Using SIESTA at the PW91 level, I obtained the ionisation energy, band gap and surface energy of 6 films that contain nitrogen, as listed below.

<table>
<tr><th>crystal</th><th>crystal structure</th><th>film</th><th>ionisation energy (eV)</th><th>band gap (eV)</th><th>surface energy (J/m²)</th></tr>
<tr><td>Li2HfN2(10-11)</td><td>P-3m1</td><td>5.0 Å</td><td>2.538</td><td>1.942</td><td>1.360</td></tr>
<tr><td>Li2SnN2(10-11)</td><td>P-3m1</td><td>5.1 Å</td><td>3.706</td><td>1.005</td><td>0.809</td></tr>
<tr><td>LaVN2F2(110)</td><td>Imma</td><td>10.7 Å</td><td>5.273</td><td>1.412</td><td>0.615</td></tr>
<tr><td>LaCuNCl(11-20)</td><td>R3m</td><td>8.0 Å</td><td>3.438</td><td>1.902</td><td>0.578</td></tr>
<tr><td>Al2PN(11-20)</td><td>R3m</td><td>8.6 Å</td><td>4.930</td><td>0.792</td><td>0.532</td></tr>
<tr><td>In2PN(11-20)</td><td>P3m1</td><td>9.7 Å</td><td>5.052</td><td>0.358</td><td>0.402</td></tr>
</table>

In most cases, the crystal with the higher ionisation energy has the smaller band gap. Not every pair follows this. For LaVN2F2(110) the ionisation energy is 5.273 eV and for Al2PN(11-20) it is 4.930 eV, so LaVN2F2(110) has the higher ionisation energy, yet the band gap of LaVN2F2(110), 1.412 eV, is larger than that of Al2PN(11-20), 0.792 eV. The ionisation energy ranges from 2.538 eV for Li2HfN2(10-11) up to 5.273 eV for LaVN2F2(110).